Below are the densities of states near the Fermi level of 6 crystals that contain bismuth. They were calculated with revPBE. The program was GPAW. The structures used here were not relaxed with the same method. Their relaxation had been done with r2SCAN. The formula of each crystal gives its mean atomic mass. No calculation is involved in that value.

```
crystal     structure  DOS within 0.2 eV of the Fermi level (states/eV per atom)  mean atomic mass (u)
PdBi        NiAs type                                                       0.46                157.70
PdBi        CsCl type                                                       0.39                157.70
BaPd2Bi2       P4/mmm                                                       0.49                153.63
In3Ag3BiSb         Pm                                                       0.43                124.85
Be3InBi2P       P-6m2                                                       0.36                 84.40
Ba2TaBiO6      P4/mmm                                                       0.10                 76.06
```

Among these crystals, the density of states near the Fermi level is highest for BaPd2Bi2 (0.49 states/eV per atom). It is lowest for Ba2TaBiO6 (0.10 states/eV per atom). As a rule, a higher mean atomic mass goes with a higher density of states near the Fermi level in this table.

Compare PdBi (CsCl type) with BaPd2Bi2. The mean atomic mass is higher for PdBi (CsCl type) (157.70 u against 153.63 u). The density of states near the Fermi level is lower for PdBi (CsCl type) (0.39 states/eV per atom against 0.49 states/eV per atom). This runs against the tendency. The 3 crystals that contain palladium have a mean density of states near the Fermi level of 0.45 states/eV per atom. The remaining crystals have a mean of 0.30 states/eV per atom.